For 12 crystals of space group P2/m, the volume per atom and density were calculated with PET-OMat-S, using UPET, and are collected in the table. The mean atomic mass was obtained from the formula, not from the calculations.

| crystal | volume per atom (Å³) | density (g/cm³) | mean atomic mass (u) |
|---|---|---|---|
| SrCaMg4Sb4 | 29.849 | 3.96 | 71.2 |
| CaTi2S4 | 20.172 | 3.11 | 37.7 |
| HfNb5 | 18.897 | 9.42 | 107.2 |
| W3Mo | 16.078 | 16.72 | 161.9 |
| WTeO6 | 15.253 | 5.54 | 50.9 |
| CrMoC2S2 | 13.428 | 4.87 | 39.3 |
| Al5Ni2Ru3 | 12.985 | 7.10 | 55.6 |
| CoNiRu2 | 12.804 | 10.37 | 79.9 |
| Fe9CoPt2 | 12.613 | 10.44 | 79.3 |
| CoRu | 12.248 | 10.85 | 80.0 |
| Cu4SiSnO8 | 10.536 | 5.96 | 37.8 |
| Mg7ZnO8 | 9.711 | 3.88 | 22.7 |

The highest density in the table is found for W3Mo (16.72 g/cm³), the lowest for CaTi2S4 (3.11 g/cm³). Where the density is higher, the mean atomic mass is usually higher too.

Not all crystals follow this pattern. For Cu4SiSnO8, the density is 5.96 g/cm³ and thus higher than the 3.96 g/cm³ of SrCaMg4Sb4, while the mean atomic mass of Cu4SiSnO8 (37.8 u) is lower than that of SrCaMg4Sb4 (71.2 u). SrCaMg4Sb4 is less dense than Cu4SiSnO8 although its atoms are heavier. This is explained by the room they take up: the volume per atom is 29.849 Å³ for SrCaMg4Sb4 against 10.536 Å³ for Cu4SiSnO8. Since density is mean atomic mass divided by volume per atom, the larger volume outweighs the heavier atoms. The 3 crystals that contain cobalt have a mean density of 10.55 g/cm³, against 6.73 g/cm³ for the remaining crystals.